# The minimum direct gap and mean nearest-neighbour distance of sheets that contain selenium

For each of 16 sheets that contain selenium, the table gives the minimum direct gap and mean nearest-neighbour distance as calculated with rev-vdW-DF2 in Quantum ESPRESSO.

```
crystal,form,minimum direct gap (eV),mean nearest-neighbour distance (Å)
SnSeS,"parallel, Se over S",1.05,2.645
Sn2SeS3,2 layers,0.86,2.608
Pb4Te2SeS,single layer,0.46,2.932
Ge2TeSe,2 layers,0.82,2.683
Mo4Se5S3,single layer,1.58,2.459
HgGeSe2,single layer,0.22,2.622
MoSeS,"turned 180°, S over a hollow",1.01,2.455
WSe2,"parallel, Se over W",1.57,2.543
HfSeS,"turned 180°, Se over Hf",1.59,2.589
Ga2In2SeS3,single layer,1.91,2.409
GeSe,5 layers,0.88,2.597
MoSe2,"turned 180°, Se over Mo",1.47,2.536
Pb4SeS3,single layer,0.95,2.794
In2SeS,"parallel, S over In",1.10,2.605
WTeSe,4 layers,1.34,2.618
Sc2GeTe2Se2,single layer,0.65,2.719
```

Crystals with a larger minimum direct gap tend to have a smaller mean nearest-neighbour distance. One departure from the tendency involves HfSeS and MoSeS. Although HfSeS has the larger minimum direct gap of the two, at 1.59 eV against 1.01 eV, its mean nearest-neighbour distance of 2.589 Å is larger than the 2.455 Å of MoSeS. For the 4 crystals that contain germanium, the minimum direct gap averages 0.64 eV. The remaining entries average 1.24 eV.